With PBEsol in the unnamed plane-wave code, we calculate the Poisson's ratio and effective hole mass of 14 crystals of three elements and list them below.

```
crystal,Poisson's ratio,hole mass (mₑ)
CeZr3O8 (Pm-3m),0.315,1.5
SrCaO4 (C2/m),0.309,1.3
B6PN5 (P31m),0.141,0.7
YAl4N5 (I4/mmm),0.204,0.3
Ge2SnC3 (Imm2),0.200,0.3
CsSnF3 (cubic perovskite),0.334,0.2
LiAlTe2 (I-42d),0.317,0.4
NaAlS2 (I-42d),0.352,0.7
Zn5CdTe6 (P31m),0.306,0.2
Ag2SiSe3 (Cmc2_1),0.374,0.6
BaW2S6 (C2/m),0.332,0.6
In5AsP4 (I-4),0.292,0.1
MgCdSe2 (P3m1),0.366,0.3
Ti3GeO8 (C2/m),0.283,2.0
```

The effective hole mass is largest for Ti3GeO8 and smallest for In5AsP4: 2.0 mₑ against 0.1 mₑ. Knowing the Poisson's ratio of a crystal in this table tells us little about its effective hole mass. On average, the effective hole mass is 1.6 mₑ for the 3 crystals that contain oxygen and 0.4 mₑ for the others.